This file covers 20 crystals that contain phosphorus. Their effective electron mass and volume per atom are results of calculations with PBEsol in GPAW 26.7.0, not measured values.

| crystal | electron mass (mₑ) | volume per atom (Å³) |
|---|---|---|
| Cs4Si2As3P (Cm) | 0.56 | 34.2 |
| Cs2SiP2 (Ibam) | 0.54 | 32.1 |
| MgSnAsP (I2_12_12_1) | 0.09 | 26.1 |
| Na3PSe4 (P-42_1c) | 0.50 | 23.7 |
| AuAsP2S7 (C2) | 0.48 | 23.5 |
| SrCaCd4P4 (C2/m) | 0.10 | 22.4 |
| MgGeP2 (I-42d) | 0.35 | 22.0 |
| GaP (R-3m) | 0.26 | 20.7 |
| SrZn2P2 (P-3m1) | 0.32 | 19.9 |
| BeGeAsP (I2_12_12_1) | 0.34 | 18.5 |
| Cu3PS3 (R3c) | 0.44 | 16.7 |
| Ga2PN (P-4m2) | 0.08 | 15.8 |
| CaBe2P2 (P-3m1) | 0.42 | 15.7 |
| Na3P2NO6 (Imm2) | 2.10 | 14.8 |
| AlB2P3 (I-4m2) | 0.34 | 14.2 |
| Ca3BiPO8 (R3m) | 0.30 | 13.6 |
| B4SbAsP2 (Pmm2) | 0.30 | 13.5 |
| AlPO4 (P3_121) | 0.51 | 13.2 |
| B2AsP (P-4m2) | 0.34 | 12.5 |
| Mg3P2O8 (R-3m) | 0.42 | 9.8 |

Na3P2NO6 shows the largest effective electron mass in the set, 2.10 mₑ, while Ga2PN shows the smallest, 0.08 mₑ. No systematic connection between the volume per atom and the effective electron mass is apparent in these data.

Calculations of this kind do not show whether all of these crystals can be made. Some of them exist only on paper.